Computed volume per atom and formation energy for a set of crystals of space group C2/m

Listed below are 15 crystals of space group C2/m together with their volume per atom and formation energy, as calculated with LDA in CP2K. The mean atomic mass is not a result of the calculations. It follows directly from the chemical formula.

| crystal | volume per atom (Å³) | formation energy (eV/atom) | mean atomic mass (u) |
|---|---|---|---|
| GeSnBi4Te8 | 31.70 | −0.19 | 146 |
| V2SeS | 13.72 | −0.94 | 53 |
| Zn2Si2Te3S3 | 20.98 | −0.30 | 67 |
| Sb2S3 | 22.87 | −0.29 | 68 |
| CrAsSe3 | 21.35 | −0.23 | 73 |
| Y2Sc3AlN6 | 11.50 | −2.07 | 35 |
| Al2Cu | 13.83 | −0.09 | 39 |
| Sb4Te3S3 | 27.93 | −0.16 | 97 |
| Sn2Se3S | 23.90 | −0.36 | 84 |
| ZrSnS4 | 21.37 | −1.05 | 56 |
| GaIn2Te3 | 27.24 | −0.29 | 114 |
| CsLaNi4As4 | 18.43 | −0.49 | 81 |
| ScAl2In2N5 | 10.46 | −1.00 | 40 |
| Zn2Sn3O8 | 11.97 | −1.70 | 47 |
| YSc2N3 | 11.95 | −2.27 | 37 |

The formation energy spans a range from −2.27 eV/atom for YSc2N3 to −0.09 eV/atom for Al2Cu. There is a general tendency for the volume per atom to be larger where the formation energy is higher. A counterexample is provided by Al2Cu and Sn2Se3S. With a formation energy of −0.09 eV/atom, Al2Cu lies above Sn2Se3S at −0.36 eV/atom, but its volume per atom, at 13.83 Å³, is smaller than the 23.90 Å³ found for Sn2Se3S. If we separate out the 3 crystals that contain nitrogen, their mean formation energy comes to −1.78 eV/atom, while the rest average −0.51 eV/atom. As a rule, LDA slightly underestimates volumes, which makes the calculated densities slightly too high. Calculations of this kind do not tell us whether all of these crystals can be made, and some of them exist only on paper.